We calculated the maximum shift of a host atom and outward shift of the neighbours of 9 point defects in crystals that contain arsenic with r2SCAN+D3(BJ)-ATM, using the unnamed code. The results are given in the table.

| crystal | crystal structure | defect | max. shift of a host atom (Å) | mean outward shift of neighbours (Å) |
|---|---|---|---|---|
| AlGaInAs3 | Cm | As vacancy (next to 2 Al and 2 In), cell of 35 atoms | 0.544 | -0.20 |
| Ga3InSb3As | Amm2 | Ga vacancy (next to 2 As and 2 Sb), cell of 31 atoms | 0.288 | -0.15 |
| Al3Ga3Sb5As | Cm | As-on-Sb antisite (site 3 of 5), cell of 24 atoms | 0.149 | -0.13 |
| In8As5N3 | I-4m2 | As vacancy (site 1 of 2), cell of 31 atoms | 0.498 | -0.12 |
| Ga2AsP | Pm | Ga vacancy (site 6 of 6), cell of 23 atoms | 0.135 | -0.08 |
| AlIn5As6 | Cm | As-on-In antisite (site 1 of 5), cell of 36 atoms | 0.021 | -0.01 |
| GaInAs2 | R3m | As-on-In antisite, cell of 28 atoms | 0.123 | -0.01 |
| MgBe2As2 | P-3m1 | Be vacancy, cell of 44 atoms | 0.114 | 0.03 |
| Al2In2AsP3 | Amm2 | In-on-Al antisite (next to 4 P), cell of 32 atoms | 0.152 | 0.14 |

Where the maximum shift of a host atom is larger, the outward shift of the neighbours is usually smaller. The In-on-Al antisite in Al2In2AsP3 and the As-on-In antisite in AlIn5As6 go against this tendency. The maximum shift of a host atom of the In-on-Al antisite in Al2In2AsP3 is larger (0.152 Å against 0.021 Å), yet its outward shift of the neighbours is larger (0.14 Å against -0.01 Å). The mean outward shift of the neighbours is -0.11 Å over the 5 crystals that contain gallium and 0.01 Å over the remaining ones. Of all entries, the In-on-Al antisite in Al2In2AsP3 has the largest outward shift of the neighbours (0.14 Å). The As vacancy in AlGaInAs3 has the smallest (-0.20 Å).